Here we give the minimum direct gap, mean nearest-neighbour distance and formation energy for 17 crystals of four elements. These are calculated values, obtained with PBEsol in VASP 6.6.1. Unlike the other columns, the mean atomic mass comes from the formula alone, not from the calculations.

| crystal | structure | mean atomic mass (u) | minimum direct gap (eV) | mean nearest-neighbour distance (Å) | formation energy (eV/atom) |
|---|---|---|---|---|---|
| Mg2AlTlI8 | Cmmm | 107.9 | 1.006 | 2.864 | -0.90 |
| NaAlHg2S4 | I-42m | 72.4 | 1.055 | 2.386 | -0.68 |
| Mg3Hg2SeS4 | R3m | 68.1 | 0.214 | 2.493 | -0.89 |
| Ag2SiPbO4 | P-6m2 | 64.4 | 1.480 | 2.012 | -0.85 |
| YAlIn2N4 | Cmmm | 50.2 | 0.477 | 2.198 | -0.64 |
| K4NbBiCl12 | R-3m | 49.1 | 0.760 | 2.668 | -1.56 |
| LaMgInO4 | I4mm | 48.9 | 1.593 | 2.010 | -2.40 |
| KMgHBr2 | Pmmm | 44.8 | 4.260 | 2.526 | -1.24 |
| AlGa5P4N2 | Cm | 44.0 | 0.269 | 2.130 | -0.35 |
| Si3Ge2PbN8 | Pm | 39.2 | 1.465 | 1.786 | -0.44 |
| Rb2MgZnF6 | P4/mmm | 37.5 | 5.796 | 2.202 | -2.92 |
| Mg2ScTaO6 | Pmm2 | 37.1 | 2.551 | 1.909 | -2.75 |
| NaScZr2O6 | I-42m | 34.6 | 3.253 | 2.146 | -3.13 |
| AlInBN3 | P2_1 | 32.4 | 2.513 | 1.733 | -0.80 |
| BaAl2Si2O8 | P-3 | 28.9 | 5.058 | 1.728 | -3.09 |
| Na2MoSiO6 | R-3 | 26.6 | 1.558 | 1.924 | -2.25 |
| RbLiH2O2 | Pm | 21.1 | 2.992 | 1.405 | -1.41 |

On the whole, the larger the mean nearest-neighbour distance, the higher the mean atomic mass. The rule does not hold for every pair. Although KMgHBr2 has the larger mean nearest-neighbour distance (2.526 Å, compared with 2.012 Å for Ag2SiPbO4), its mean atomic mass of 44.8 u is lower than the 64.4 u of Ag2SiPbO4. At the two ends of the mean nearest-neighbour distance range stand Mg2AlTlI8, at the top with 2.864 Å, and RbLiH2O2, at the bottom with 1.405 Å.